Results for films with (10-11) faces: work function, density of states near the Fermi level and surface energy

We calculated the work function, density of states near the Fermi level and surface energy of 6 films with (10-11) faces with PBEsol, using Quantum ESPRESSO 7.5. The results are collected in the table.

\begin{tabular}{lrrrrr}
\hline
crystal & crystal structure & film & work function (eV) & DOS within 0.2 eV of the Fermi level (states/eV per atom) & surface energy (J/m²) \\
\hline
Pd2Pt3(10-11) & R-3m & 7.1 Å & 5.44 & 1.80 & 2.157 \\
Rh(10-11) & hcp & 8.2 Å & 5.24 & 1.74 & 2.544 \\
AgAu4(10-11) & R-3m & 9.9 Å & 5.06 & 0.30 & 1.199 \\
MoB2(10-11) & P6/mmm & 10.2 Å & 5.00 & 0.36 & 1.259 \\
Ag(10-11) & R-3m & 12.3 Å & 4.54 & 0.27 & 1.042 \\
Li3In2(10-11) & R-3m & 11.7 Å & 3.37 & 0.32 & 0.776 \\
\hline
\end{tabular}

Crystals with a higher surface energy mostly had a larger work function as well, though not in every case. The trend did not hold for Rh(10-11) and Pd2Pt3(10-11): Rh(10-11) had the higher surface energy (2.544 J/m², against 2.157 J/m² for Pd2Pt3(10-11)), but its work function, 5.24 eV, was smaller than that of Pd2Pt3(10-11), 5.44 eV. The surface energy ranged from 0.776 J/m² for Li3In2(10-11) to 2.544 J/m² for Rh(10-11).